### Crystals of three elements: effective hole mass, formation energy, minimum direct gap and density

We have now calculated the effective hole mass, formation energy, minimum direct gap and density for 13 crystals of three elements, using PBEsol in VASP, and the results are collected in the table.

```
crystal	structure	hole mass (mₑ)	formation energy (eV/atom)	minimum direct gap (eV)	density (g/cm³)
Ge3PbO8	Immm	1.380	-1.485	0.4	7.23
Zn2PI	R3m	0.229	-0.330	0.8	4.77
Na2Cd3Se4	P-43m	0.289	-0.667	0.9	4.65
YAl4N5	R-3m	0.454	-1.318	1.2	4.69
NaAsSe2	R3m	0.674	-0.507	1.2	4.63
Si3SnC4	Amm2	0.453	0.094	1.3	4.47
CdZnS2	P6_3mc	0.374	-0.686	1.3	4.58
Zr3Ge3N8	P-6	1.266	-0.760	1.5	4.88
ZnGe2O3	C2/m	1.188	-1.214	2.1	5.25
Hf3Si3N8	P31c	1.089	-1.323	2.5	6.55
Mg2SeS	R-3m	0.396	-1.366	2.7	3.53
Si3SnO8	Pmmm	1.357	-2.395	3.0	5.10
YAlO3	P6_3/mmc	1.159	-3.365	3.9	4.66
```

Where the density is higher, the effective hole mass is usually larger too. The trend does not hold for Zn2PI compared with NaAsSe2. With 4.77 g/cm³ against 4.63 g/cm³, Zn2PI has the higher density, but its effective hole mass of 0.229 mₑ is smaller than that of NaAsSe2, which is 0.674 mₑ.

The same happens with Na2Cd3Se4 and Si3SnC4. At 4.65 g/cm³, Na2Cd3Se4 has the higher density (4.47 g/cm³ for Si3SnC4), and still its effective hole mass of 0.289 mₑ is smaller than the 0.453 mₑ found for Si3SnC4. Averaged over the 4 crystals that contain oxygen, the effective hole mass is 1.271 mₑ. The other crystals average 0.580 mₑ.